Computed formation energy and lattice parameter a for crystals of space group P4mm that contain nitrogen

The table lists the formation energy and lattice parameter a of 7 crystals of space group P4mm that contain nitrogen. All values were calculated with PET-OMAD-S in UPET.

<table>
<tr><th>crystal</th><th>formation energy (eV/atom)</th><th>a (Å)</th></tr>
<tr><td>Y3GaIn2N6</td><td>-0.86</td><td>3.3833</td></tr>
<tr><td>Y3AlIn2N6</td><td>-1.00</td><td>3.3619</td></tr>
<tr><td>Y2ScInN4</td><td>-1.38</td><td>3.3546</td></tr>
<tr><td>Y2ScGaN4</td><td>-1.40</td><td>3.3287</td></tr>
<tr><td>Y2ScAlN4</td><td>-1.62</td><td>3.3014</td></tr>
<tr><td>TaMo2SbN2</td><td>-0.17</td><td>3.1153</td></tr>
<tr><td>ScAl2GaN4</td><td>-1.18</td><td>2.9999</td></tr>
</table>

By lattice parameter a, Y3GaIn2N6 comes out on top with 3.3833 Å and ScAl2GaN4 at the bottom with 2.9999 Å. Knowing the lattice parameter a of a crystal in this table says little about its formation energy.

These calculations do not show whether all of these crystals can be made. Some of them exist only on paper.